PBE calculations in VASP 6.6.1 supply the formation energy and lattice parameter c for the 16 crystals of space group Pbam that contain carbon of this table.

| crystal | formation energy (eV/atom) | c (Å) |
|---|---|---|
| HoCrB3C | −0.476 | 3.546 |
| HoVB3C | −0.569 | 3.577 |
| SmMnC4 | 0.515 | 3.348 |
| TbCrC4 | 0.460 | 3.067 |
| HoVC4 | 0.306 | 3.007 |
| SmVB3C | −0.506 | 3.662 |
| Nd2MnRu4C4 | 0.230 | 3.024 |
| V2MnC2 | −0.194 | 3.068 |
| DyFeB3C | −0.430 | 3.543 |
| Sc2Fe5C4 | −0.053 | 2.867 |
| ScMnB3C | −0.495 | 3.306 |
| Co2Ni2RhC2 | 0.251 | 2.956 |
| VB2C2 | −0.067 | 3.021 |
| TmMnB3C | −0.471 | 3.480 |
| NdFeB3C | −0.280 | 3.686 |
| Li2Ni3C2 | 0.180 | 2.656 |

The largest lattice parameter c is found for NdFeB3C and the smallest for Li2Ni3C2, with 3.686 Å and 2.656 Å. As a rule, the formation energy is lower where the lattice parameter c is larger, with some exceptions. SmMnC4 has a larger lattice parameter c than Sc2Fe5C4 (3.348 Å against 2.867 Å). Its formation energy, at 0.515 eV/atom, is nevertheless higher than the −0.053 eV/atom of Sc2Fe5C4. With almost equal lattice parameter c, 3.067 Å for TbCrC4 and 3.068 Å for V2MnC2, the two differ clearly in formation energy: 0.460 eV/atom against −0.194 eV/atom. For the 8 crystals that contain boron, the mean lattice parameter c comes to 3.478 Å. For the others it comes to 2.999 Å.